The table lists the calculated change in volume per atom and distance to the site's neighbours of 7 point defects in crystals that contain niobium, obtained at the PET-OMAD-S level with UPET 0.3.1.

```
crystal,crystal structure,defect,change in volume (%),mean distance to neighbours (Å)
NbRh,P4/mmm,"Zr-doped, cell of 32 atoms",0.8,2.8418
Nb6AlSb,Pm-3,12.5% Pb,0.6,2.9783
Nb4SiC3,P6_3/mmc,4.17% Hf,0.4,2.2101
NbAl2Ni,I-4m2,"Ga-doped, cell of 36 atoms",-0.1,2.7438
NbN,NiAs type,12.5% P,6.5,2.3413
TaNbAl12Mo2,Pmmm,"W-doped, cell of 32 atoms",-0.1,2.7763
TaNbP2,Cm,25% Mo,-1.3,2.4830
```

Across these crystals, the change in volume per atom and the distance to the site's neighbours appeared to vary independently.